Table of density of states near the Fermi level and work function for films that contain hafnium

All 7 films that contain hafnium in the table were run through CP2K with PBE to obtain their density of states near the Fermi level and work function.

| crystal | crystal structure | film | DOS within 0.2 eV of the Fermi level (states/eV per atom) | work function (eV) |
|---|---|---|---|---|
| Hf3NbCdPt(100) | – | 12 Å, Nb at the surface | 1.1 | 4.2 |
| Hf2Ge(101) | – | 8 Å, Hf at the surface | 0.7 | 3.6 |
| HfNi(010) | – | 15 Å, Hf at the surface | 0.7 | 3.9 |
| HfWO4(010) | Cmmm | 7.0 Å | 0.6 | 3.5 |
| HfSi(010) | Pnma | 7.6 Å | 0.5 | 3.7 |
| HfN(001) | rock salt | 9.0 Å | 0.4 | 2.1 |
| Hf2TiCN2(010) | Imm2 | 11.3 Å | 0.4 | 2.8 |

As a rule, though with exceptions, the density of states near the Fermi level is higher in crystals whose work function is larger. Compared with Hf2Ge(101), HfSi(010) has a larger work function, 3.7 eV against 3.6 eV, and nevertheless a lower density of states near the Fermi level, 0.5 states/eV per atom against 0.7 states/eV per atom.